# Computed net spin moment per atom, volume per atom and band gap on the k-point mesh in crystals of space group P1

Below are 13 crystals of space group P1. Their net spin moment per atom, volume per atom and band gap on the k-point mesh come from PBE+U calculations run in VASP. Zero stands for any gap under 0.1 eV.

```
crystal	net moment per atom (μB)	volume per atom (Å³)	gap on the k-point mesh (eV)
La3V5SiO14	0.43	13.59	1.7
Ba2SrCr3O9	0.40	13.34	1.0
RbCrF5	0.00	16.80	1.8
Na2TaCo3O8	0.00	12.04	1.1
V8Zn3CoO16	0.46	11.23	1.7
BaV2Fe2O8	0.61	13.73	2.6
CoBi2O6	0.18	13.05	0.0
LiV8O13	0.68	11.76	1.1
NbInCo2O6	0.00	11.73	2.1
VCrOF5	0.17	13.21	2.4
LiNiAg2O3	0.14	13.41	0.0
Ca3Nb2CoO9	0.20	12.66	2.3
V4Al6O15	0.00	13.63	2.0
```

The band gaps on the k-point mesh do not follow the volumes per atom in any clear way in these data. With a volume per atom of 13.41 Å³ for LiNiAg2O3 and 13.63 Å³ for V4Al6O15, the two are close in volume per atom. Their band gaps on the k-point mesh, 0.0 eV and 2.0 eV, are not.